The values of density and volume per atom below were calculated, not measured. They cover 12 crystals of space group P4_2/mnm and were obtained with PBE in VASP. The formula of each crystal fixes its mean atomic mass. The calculations play no part in it.

| crystal | mean atomic mass (u) | density (g/cm³) | volume per atom (Å³) |
|---|---|---|---|
| LiCl | 21.2 | 1.6 | 21.7 |
| GaSi2S2 | 38.0 | 2.1 | 30.7 |
| AlN | 20.5 | 3.1 | 11.1 |
| WCl2F4 | 47.2 | 3.3 | 23.9 |
| BN | 12.4 | 3.3 | 6.2 |
| Si2Ge | 42.9 | 3.3 | 21.5 |
| Al3Fe | 34.2 | 3.6 | 15.6 |
| InP | 72.9 | 4.3 | 27.9 |
| BeTe | 68.3 | 4.7 | 23.9 |
| Ho2Sb2N | 117.5 | 5.5 | 35.7 |
| GaN | 41.9 | 5.6 | 12.3 |
| TaH4 | 37.0 | 9.2 | 6.7 |

The volume per atom and the mean atomic mass tend to rise together. One exception involves LiCl and GaN. Of the two, LiCl has the larger volume per atom, 21.7 Å³ to 12.3 Å³. Its mean atomic mass, at 21.2 u, is lower than the 41.9 u of GaN.